The table below lists the band gaps of 8 crystals that contain zinc, which I calculated with r2SCAN in GPAW. I took the mean atomic mass directly from the formula, as it did not come out of the calculations.

\begin{tabular}{lrr}
\hline
crystal & band gap (eV) & mean atomic mass (u) \\
\hline
HfZnAl2N4 (Pm) & 2.96 & 44.23 \\
Mg6ZnCdS8 (P-1) & 2.23 & 36.26 \\
ZnInSbTe (R3m) & 0.63 & 107.39 \\
Zn2CdO3 (I4/mmm) & 0.48 & 48.53 \\
ZnAl4Ni (I422) & 0.00 & 38.67 \\
ZnCuAgSnTe4 (Ama2) & 0.00 & 108.24 \\
LiZn (CsCl type) & 0.00 & 36.16 \\
ZnCu2GeTe4 (Aem2) & 0.00 & 96.94 \\
\hline
\end{tabular}

I could not see any clear link between the band gap and the mean atomic mass in these results.